This table gives formation energy, minimum optical phonon frequency, maximum zone-centre phonon frequency without LO shift and volume per atom for 10 crystals of space group C2/m. They were computed in SevenNet 0.13.0 at the SevenNet-0 level.

```
crystal       formation energy (eV/atom)  min. optical phonon at Γ (cm⁻¹)  max. phonon at Γ, no LO shift (cm⁻¹)  volume per atom (Å³)
Sc6GaN7                            −1.69                              110                                 655.6                11.215
NaLiSc2O4                          −2.92                              105                                 535.0                11.343
HfTi2TaO8                          −3.11                              −35                                 647.3                11.608
Na2ZnSnO4                          −1.66                              129                                 525.3                11.938
SnCO4                              −1.13                             −198                                1078.4                14.043
CoCuAu2                             0.21                               60                                 209.8                15.214
Hf2V2WMo                           −0.18                               46                                 188.6                17.398
Sc8P3I3                            −0.92                               51                                 310.1                24.179
Ge3Sb2Te3Se3                       −0.14                             −119                                 181.8                28.810
Bi4AsTe4I                          −0.23                               12                                 132.4                35.792
```

A larger volume per atom is, as a rule, accompanied by a lower maximum zone-centre phonon frequency without LO shift. Compare SnCO4 and NaLiSc2O4: the volume per atom is 14.043 Å³ for SnCO4 and 11.343 Å³ for NaLiSc2O4, while the maximum zone-centre phonon frequency without LO shift is 1078.4 cm⁻¹ and 535.0 cm⁻¹. So the crystal with the larger volume per atom here has the higher maximum zone-centre phonon frequency without LO shift. Of all entries, Bi4AsTe4I has the largest volume per atom (35.792 Å³) and Sc6GaN7 the smallest (11.215 Å³). The phonon frequencies below follow the usual convention: a negative value marks an imaginary frequency, which means the structure is unstable in this form.